### Band gaps across crystals that contain phosphorus

We look at 9 crystals that contain phosphorus. Their band gaps were calculated with PBE+D3(BJ). The code was VASP. Geometry: relaxed with PBE before the calculations shown here. The mean atomic mass is not a calculated result. It follows from the formula.

| crystal | structure | mean atomic mass (u) | band gap (eV) |
|---|---|---|---|
| AlPO4 | P3_121 | 20.33 | 5.51 |
| AlPO4 | P3_221 | 20.33 | 5.58 |
| RbPH2O4 | P2_1/c | 22.81 | 5.16 |
| SbPO5 | Cc | 33.25 | 1.38 |
| Al2GaInP4 | Cm | 45.30 | 1.56 |
| Zn3P2 | Ia-3 | 51.62 | 0.27 |
| AlGaIn2P4 | P3m1 | 56.28 | 0.67 |
| AlIn3P4 | Amm2 | 61.92 | 0.93 |
| AlIn3As2P2 | Amm2 | 72.90 | 0.40 |

There is a tendency here. A larger band gap mostly means a lower mean atomic mass. AlIn3P4 and Zn3P2 are one exception. The band gap of AlIn3P4 is larger (0.93 eV against 0.27 eV). But its mean atomic mass is higher (61.92 u against 51.62 u). AlPO4 (P3_221) has the largest band gap, at 5.58 eV. Zn3P2 has the smallest, at 0.27 eV. Group the crystals. 4 of them contain oxygen, with a mean band gap of 4.41 eV. The others give a mean of 0.77 eV.